Below are band gaps for 15 crystals of space group Cmc2_1, as obtained from calculations with LDA in SIESTA 5.4.2. All structures were first relaxed with r2SCAN and then used as input. Unlike the other columns, the mean atomic mass does not come from the calculations but from the formula.

| crystal | mean atomic mass (u) | band gap (eV) |
|---|---|---|
| Li2SnO3 | 30 | 2.160 |
| LiGe2N3 | 32 | 3.052 |
| Mg2SbN3 | 35 | 1.603 |
| Li2SiO3 | 15 | 5.293 |
| Li2GeO3 | 22 | 3.695 |
| Mg2PN3 | 20 | 3.770 |
| B2O3 | 14 | 8.428 |
| ZrHf3Si4 | 92 | 0.000 |
| Al3As2N | 41 | 1.579 |
| Ba2YInSe5 | 97 | 1.071 |
| Pd2As | 96 | 0.000 |
| NbAlO4 | 31 | 3.013 |
| BaCoF4 | 45 | 0.000 |
| AlB2N3 | 15 | 4.303 |
| Ge2N2O | 38 | 2.783 |

Where the mean atomic mass is higher, the band gap is usually smaller. The tendency does not hold for LiGe2N3 compared with Li2SnO3. With mean atomic mass values of 32 u and 30 u, their band gaps are 3.052 eV and 2.160 eV, so the band gap of LiGe2N3 is larger. Replacing one element by the next member of its group lowers the band gap at each step: Li2SiO3 5.293 eV, Li2GeO3 3.695 eV, Li2SnO3 2.160 eV. Band gaps calculated with LDA are usually smaller than measured ones.